For 13 crystals of space group Pmmm that contain tungsten, the table gives the lattice parameter a and density of states near the Fermi level. These values come from calculations with PBEsol, carried out in VASP 6.6.1.

```
crystal     a (Å)  DOS within 0.2 eV of the Fermi level (states/eV per atom)
Zr2TaWSi4  3.6401                                                       0.57
CoNiIrW    3.6342                                                       0.73
ZrTi2WSi4  3.5975                                                       0.62
CoNiPtW    3.5263                                                       1.32
NbW2Mo     3.1727                                                       0.42
WMo        3.1416                                                       0.53
HfRu2W     3.0141                                                       0.99
TaRu2W     2.8906                                                       1.05
HfNi2W     2.7490                                                       0.96
TiAl2W     2.7209                                                       0.52
Ru3W       2.7152                                                       0.95
NiPtW2     2.6747                                                       0.80
CoNiW2     2.6368                                                       0.67
```

The highest density of states near the Fermi level in the table belongs to CoNiPtW, at 1.32 states/eV per atom, and the lowest to NbW2Mo, at 0.42 states/eV per atom. We see no systematic link between the lattice parameter a and the density of states near the Fermi level among these crystals. Grouping by whether they contain ruthenium, we find a mean density of states near the Fermi level of 1.00 states/eV per atom for the 3 that do and 0.71 states/eV per atom for those that do not.